This section collects electron affinity and maximum atomic spin moment for 7 films that contain cobalt. All values are my own PBE results from the unnamed code.

| crystal | crystal structure | film | electron affinity (eV) | max. spin moment of an atom (μB) |
|---|---|---|---|---|
| CoF3(10-10) | R-3c | 7.4 Å | 7.744 | 3.0 |
| Na2CoRuO4(010) | C2/m | 6.1 Å | 3.383 | 2.4 |
| MgCoO2(100) | Pmn2_1 | 6.6 Å | 3.803 | 2.4 |
| Mg3Zn4Co2O9(010) | – | 15 Å, Co at the surface | 4.961 | 2.2 |
| Na2FeCoF6(110) | C2/m | 8.9 Å | 4.211 | 3.4 |
| Cs3CoF6(110) | Fm-3m | 6.8 Å | 4.107 | 2.9 |
| CoCu2O3(100) | Pmmn | 3.8 Å | 5.656 | 1.8 |

At the top end of electron affinity is CoF3(10-10) with 7.744 eV. At the bottom end is Na2CoRuO4(010) with 3.383 eV. I see no clear relation between electron affinity and maximum atomic spin moment in this table.